**Calculated maximum atomic spin moment and maximum gap near the Fermi level of point defects in crystals that contain oxygen**

The table below lists the maximum atomic spin moment and maximum gap near the Fermi level of 8 point defects in crystals that contain oxygen, as calculated with RPBE in SIESTA 5.4.2. The calculations were performed on structures previously relaxed with PBE.

| crystal | crystal structure | defect | max. spin moment of an atom (μB) | max. gap near the Fermi level (eV) |
|---|---|---|---|---|
| ZrO2 | Ccce | 25% N, −3.6% biaxial strain in the (110) plane | 0.618 | 1.998 |
| Mg5CdO6 | C2/m | Mg vacancy (site 2 of 3), cell of 35 atoms | 0.217 | 2.912 |
| ZrHfO4 | P-4m2 | Bi-doped, cell of 24 atoms | 0.152 | 3.291 |
| ZrTiO4 | I-4m2 | O vacancy (next to 2 Ti and 1 Zr), +1.6% biaxial strain in the (001) plane, cell of 29 atoms | 0.385 | 2.570 |
| NaO | P-62m | Na vacancy (site 2 of 2), cell of 35 atoms | 0.130 | 2.047 |
| Na6CuAuO4 | Cmmm | Na vacancy (site 3 of 4), cell of 47 atoms | 0.120 | 1.682 |
| CaWO4 | I4_1/a | Nb-doped, cell of 24 atoms | 0.176 | 3.768 |
| LuGaIn2O6 | R3 | Ga vacancy, cell of 39 atoms | 0.377 | 1.869 |

The largest maximum gap near the Fermi level in the table is found for Nb-doped CaWO4, at 3.768 eV, and the smallest maximum gap near the Fermi level for the Na vacancy in Na6CuAuO4, at 1.682 eV. For the crystals listed here, the maximum gap near the Fermi level cannot be predicted from the maximum atomic spin moment in any clear way.